Below are the change in volume per atom and distance to the site's neighbours of 9 point defects in crystals that contain arsenic. All values come from calculations with r2SCAN in VASP.

| crystal | crystal structure | defect | change in volume (%) | mean distance to neighbours (Å) |
|---|---|---|---|---|
| In2CdSnAs4 | I-42m | Ga-doped, cell of 32 atoms | -1.62 | 2.474 |
| GaAlAs2 | P3m1 | 16.7% Ge | 0.86 | 2.468 |
| In2AsP | R3m | 25% Si | -5.31 | 2.466 |
| InBBiAs | R3m | 14.3% Se | -0.84 | 2.392 |
| BAs | zinc blende | 12.5% Te | 3.94 | 2.221 |
| Ga2AsP | Cm | 8.33% Sn | 3.06 | 2.578 |
| Ga3SbAs2 | P3m1 | 5.56% Sn | 2.17 | 2.725 |
| InAs | zinc blende | Te-doped, cell of 32 atoms | 2.50 | 2.819 |
| Ga6SbAs5 | P3m1 | Cd-doped, cell of 36 atoms | 0.90 | 2.601 |

- Of the crystals in the table, Te-doped InAs has the largest distance to the site's neighbours (2.819 Å) and BAs with 12.5% Te has the smallest distance to the site's neighbours (2.221 Å).
- No clear connection between the distance to the site's neighbours and the change in volume per atom can be read from this table.
- GaAlAs2 with 16.7% Ge and In2AsP with 25% Si almost share a distance to the site's neighbours (2.468 Å, 2.466 Å), while their change in volume per atom values, 0.86 % and -5.31 %, lie clearly apart.